Point defects in crystals that contain sulfur: maximum shift of a host atom, defect formation energy and outward shift of the neighbours

Each row is one of 18 point defects in crystals that contain sulfur, with its calculated maximum shift of a host atom, defect formation energy and outward shift of the neighbours. The method was PET-OMat-S, and the program was UPET.

| crystal | crystal structure | defect | max. shift of a host atom (Å) | defect formation energy (eV) | mean outward shift of neighbours (Å) |
|---|---|---|---|---|---|
| CdZnS2 | P-4m2 | Cd-on-S antisite, cell of 32 atoms | 0.59 | 3.87 | 0.14 |
| Zn2Cd2TeSe2S | P3m1 | Zn vacancy (next to 3 S and 1 Se), cell of 31 atoms | 0.20 | 2.80 | 0.04 |
| Al2SeS | – | Se vacancy, sheet, cell of 35 atoms | 0.32 | 2.87 | -0.27 |
| Ga3In2P3S3 | Pmm2 | P vacancy (next to 4 Ga), cell of 32 atoms | 0.52 | 3.07 | -0.17 |
| CdHgTeS | P3m1 | Cd-on-Te antisite, +0.8% biaxial strain in the (0001) plane, cell of 36 atoms | 0.24 | 1.61 | 0.11 |
| In2CdS4 | spinel | In vacancy, cell of 27 atoms | 0.98 | 4.82 | 0.52 |
| Cd2SeS | P-4m2 | Se-on-S antisite, +1.5% biaxial strain in the (001) plane, cell of 32 atoms | 0.09 | 0.05 | 0.09 |
| TlNi2S2 | I4/mmm | Tl-on-Ni antisite, cell of 25 atoms | 0.46 | 2.05 | 0.45 |
| CrCuS2 | R3m | Cr vacancy, +3% biaxial strain in the (0001) plane, cell of 27 atoms | 0.28 | 2.23 | 0.03 |
| Zn4SeS3 | P3m1 | Se vacancy, cell of 31 atoms | 0.45 | 3.31 | -0.24 |
| Lu4Se3S | Pm-3m | S-on-Se antisite, cell of 32 atoms | 0.14 | -0.67 | -0.13 |
| NbPS | Immm | P vacancy, cell of 29 atoms | 0.32 | 1.44 | 0.01 |
| PbS | rock salt | S vacancy, cell of 31 atoms | 0.06 | 2.18 | -0.06 |
| Ti3SeS5 | – | Ti vacancy (next to 5 S and 1 Se), sheet, cell of 26 atoms | 1.41 | 5.70 | 0.30 |
| MgNi4S8 | R-3m | S vacancy (3-fold site), cell of 25 atoms | 0.31 | 0.26 | 0.15 |
| GeSb2Te2S2 | – | Te-on-S antisite (3-fold site), sheet, cell of 28 atoms | 0.42 | -0.01 | 0.12 |
| Pb2SeS | P4/mmm | Se-on-S antisite, cell of 32 atoms | 0.05 | -0.08 | 0.05 |
| BaZrS3 | Pnma | Zr vacancy, cell of 39 atoms | 1.86 | 6.68 | -0.26 |

The maximum shift of a host atom of the Zr vacancy in BaZrS3 is the largest here, at 1.86 Å. That of the Se-on-S antisite in Pb2SeS is the smallest, at 0.05 Å. Maximum shift of a host atom and defect formation energy go together, as a rule. A larger maximum shift of a host atom mostly comes with a higher defect formation energy. The Te-on-S antisite in GeSb2Te2S2 and the Zn vacancy in Zn2Cd2TeSe2S go against this. The Te-on-S antisite in GeSb2Te2S2 has the larger maximum shift of a host atom (0.42 Å against 0.20 Å) but the lower defect formation energy (-0.01 eV against 2.80 eV).

All defects here carry no charge. Energies refer to atoms exchanged with the pure elements.